Here are 11 crystals of four elements with their band gaps. None of these numbers were measured. They come from r2SCAN calculations run in GPAW 26.7.0. The mean atomic mass is simply worked out from the chemical formula, not from the calculations.

| crystal | structure | mean atomic mass (u) | band gap (eV) |
|---|---|---|---|
| AlGa2InAs4 | Pm | 72.6 | 0.68 |
| Ti2NbWO8 | Cm | 41.7 | 0.00 |
| Sr3HfSn2O9 | P4/mmm | 54.9 | 2.77 |
| AlInGe4N2 | P-6m2 | 57.5 | 0.00 |
| TaNb2VN4 | P-6m2 | 59.2 | 0.00 |
| Ba2LuTaO6 | P4/mmm | 72.7 | 0.57 |
| BeCu2SnSe4 | I-4 | 71.3 | 0.48 |
| Ba3SrNi4O8 | Imm2 | 53.9 | 0.82 |
| Rb2LuTlCl6 | P4/mmm | 76.3 | 0.70 |
| Ba2TaAsO6 | P4/mmm | 62.7 | 0.00 |
| LiMgPdSn | P4_222 | 64.1 | 0.00 |

Compare Sr3HfSn2O9 and Ba3SrNi4O8. Their mean atomic mass barely differs: 54.9 u against 53.9 u. Their band gap does: 2.77 eV against 0.82 eV. There is no obvious pattern between the mean atomic mass and the band gap in these data. Split the table in two. The 3 crystals that contain tin average 1.08 eV in band gap, the rest 0.35 eV.